# Crystals that contain oxygen: calculated net spin moment per atom, volume per atom and density

We calculated the net spin moment per atom, volume per atom and density of 11 crystals that contain oxygen with PBE in Quantum ESPRESSO 7.5. The results are collected in the table below.

```
crystal           structure  net moment per atom (μB)  volume per atom (Å³)  density (g/cm³)
Mn3Fe2O5               R-3m                     2.201                 10.50            5.636
LiLaRu2O6            P4/mmm                     0.137                 12.10            6.096
Zn3Cu2O5                R3m                     0.009                 12.11            5.529
LiLa2RuO6            P2_1/c                     0.300                 12.65            6.323
Mn2SO4                 P2/c                     1.429                 16.54            2.954
LaFeO3     cubic perovskite                     0.635                 11.64            6.926
Sc2FeRuO6                R3                     0.400                 11.19            5.089
Ba2MnNiO6            P4/mmm                     0.414                 12.44            6.464
SrCaCo2O4            I4/mmm                     0.519                 12.58            5.108
TiNbO4               Pca2_1                     0.117                 11.78            4.812
La4NiPdO8              C2/m                     0.086                 15.07            6.682
```

For these crystals, the volume per atom and the net spin moment per atom are not related in any obvious way. Averaged over the 3 crystals that contain manganese, the net spin moment per atom is 1.348 μB. Averaged over the rest, it is 0.275 μB.